Below are formation energy and mean nearest-neighbour distance for 20 crystals of space group Pm. The values come from PBEsol calculations run in Quantum ESPRESSO 7.5.

```
crystal        formation energy (eV/atom)  mean nearest-neighbour distance (Å)
Mg2ZnCdO4                          −1.938                               1.9906
AlGa4In3P8                         −0.332                               2.3876
Ga2In2SbAs2P                       −0.175                               2.5035
ZrHfTiNbO8                         −3.180                               2.0229
Ti5Nb2NiSi8                        −0.687                               2.4275
Ti3CoNi2Si2Ge                      −0.807                               2.3984
K2PNO6                             −1.589                               1.6283
Zr2TiPdSi4                         −0.728                               2.5737
FeOsSb3As                          −0.065                               2.4784
ScZnAlSnN4                         −0.786                               1.9822
NiPd2PtGe4                         −0.469                               2.4392
HgPb3Se4                           −0.313                               2.8205
YSc4InN6                           −1.648                               2.2327
YAlGa2As4                          −0.403                               2.4825
Al2GaInN4                          −0.847                               1.9265
Nb2AlCoS2                          −0.736                               2.3114
CsLiH2O2                           −1.401                               1.4570
HfTiMo2Si4                         −0.598                               2.5312
GaIn3SbP3                          −0.149                               2.4991
AlGa3As3P                          −0.364                               2.4077
```

- Crystals with a higher formation energy mostly have a larger mean nearest-neighbour distance as well.
- The tendency does not always hold. For AlGa4In3P8, the formation energy is higher than for Zr2TiPdSi4 (−0.332 eV/atom against −0.728 eV/atom), and still its mean nearest-neighbour distance is smaller (2.3876 Å against 2.5737 Å).
- 2.8205 Å for HgPb3Se4 is the largest mean nearest-neighbour distance listed. The smallest is 1.4570 Å, for CsLiH2O2.